Here we turn to 12 films with (11-20) faces. Their work function, surface energy and mean nearest-neighbour distance, as listed in the table, come from calculations with PBE performed in Quantum ESPRESSO.

| crystal | crystal structure | film | work function (eV) | surface energy (J/m²) | mean nearest-neighbour distance (Å) |
|---|---|---|---|---|---|
| PdSe(11-20) | NiAs type | 3.9 Å | 4.72 | 0.4 | 2.5080 |
| Ni2SeS(11-20) | P-6m2 | 5.4 Å | 5.01 | 0.4 | 2.2858 |
| NiPdBi2(11-20) | P-3m1 | 4.3 Å | 3.81 | 0.5 | 2.6160 |
| CaSi2(11-20) | CdI2 type | 7.8 Å | 3.82 | 0.8 | 2.6517 |
| YCd2(11-20) | P6/mmm | 7.4 Å | 3.90 | 1.0 | 3.0442 |
| SiPbC2(11-20) | R3m | 8.5 Å | 4.45 | 1.1 | 1.9580 |
| FePd(11-20) | R-3m | 5.4 Å | 4.41 | 1.6 | 2.5178 |
| ZrHf(11-20) | WC type | 9.6 Å | 3.16 | 1.7 | 3.0450 |
| Ti(11-20) | P6/mmm | 4.6 Å | 3.84 | 1.9 | 2.6675 |
| TaNbC2(11-20) | P-6m2 | 7.8 Å | 4.17 | 3.4 | 2.1488 |
| Ru(11-20) | hcp | 6.8 Å | 4.50 | 3.4 | 2.5835 |
| WC(11-20) | WC type | 7.3 Å | 4.65 | 3.8 | 2.1274 |

Broadly speaking, work function and mean nearest-neighbour distance move in opposite directions: the crystals whose work function is larger mostly show a smaller mean nearest-neighbour distance. A comparison of PdSe(11-20) with SiPbC2(11-20) runs the other way. With 4.72 eV against 4.45 eV, the work function of PdSe(11-20) is larger, while its mean nearest-neighbour distance, 2.5080 Å against 1.9580 Å, is larger. Similar as they are in work function (4.45 eV for SiPbC2(11-20), 4.50 eV for Ru(11-20)), these two crystals are far apart in mean nearest-neighbour distance (1.9580 Å and 2.5835 Å).